The table below gives effective electron mass and longitudinal speed of sound for 10 crystals of two elements, calculated with vdW-DF-cx using SIESTA.

| crystal | electron mass (mₑ) | longitudinal speed of sound (km/s) |
|---|---|---|
| NaF (rock salt) | 0.564 | 5.5 |
| GaN (wurtzite) | 0.154 | 7.4 |
| ZrO2 (P4_2/nmc) | 0.764 | 7.2 |
| BN (wurtzite) | 0.415 | 16.1 |
| ZnO (P4_2/mnm) | 0.168 | 6.0 |
| AlN (wurtzite) | 0.359 | 10.6 |
| PbS (rock salt) | 0.145 | 3.7 |
| SiC (zinc blende) | 0.292 | 12.2 |
| NaBr (rock salt) | 0.327 | 3.4 |
| TiO2 (I4_1/amd) | 0.552 | 8.2 |

- Knowing the effective electron mass of a crystal in this table tells you little about its longitudinal speed of sound.
- The effective electron mass ranges from 0.145 mₑ for PbS to 0.764 mₑ for ZrO2.
- Take the series BN 0.415 mₑ, AlN 0.359 mₑ, GaN 0.154 mₑ. One element is replaced by the next one down its group each time, and each step lowers the effective electron mass.